Calculated values of the electron affinity and minimum direct gap for 11 films with (11-20) faces are summarized below. The calculations used PBE as implemented in CP2K. Relaxation of the crystal structures had been carried out earlier, with PBEsol.

| crystal | crystal structure | film | electron affinity (eV) | minimum direct gap (eV) |
|---|---|---|---|---|
| AlIn3N4(11-20) | P3m1 | 5.1 Å | 4.653 | 0.50 |
| Li2TaNbO6(11-20) | R-3 | 7.7 Å | 4.269 | 2.82 |
| MgGeN2(11-20) | P3m1 | 8.0 Å | 4.233 | 0.76 |
| Al2BAs3(11-20) | P3m1 | 3.8 Å | 3.993 | 1.52 |
| GaAlN2(11-20) | R3m | 4.7 Å | 3.939 | 1.49 |
| Ga3Sb2As(11-20) | P3m1 | 8.5 Å | 3.914 | 0.95 |
| GeSnTe2(11-20) | R3m | 10.7 Å | 3.888 | 0.54 |
| Al2GaSb3(11-20) | P3m1 | 4.4 Å | 3.721 | 1.42 |
| Al2Ga3P4N(11-20) | R3m | 3.7 Å | 3.623 | 2.34 |
| Zn2TeS(11-20) | R3m | 8.1 Å | 3.531 | 1.91 |
| Si5Ge(11-20) | P3m1 | 7.8 Å, H-capped | 3.442 | 1.27 |

No systematic connection between the minimum direct gap and the electron affinity is apparent in these results. Among these crystals, AlIn3N4(11-20) has the largest electron affinity, 4.653 eV, and Si5Ge(11-20) the smallest, 3.442 eV.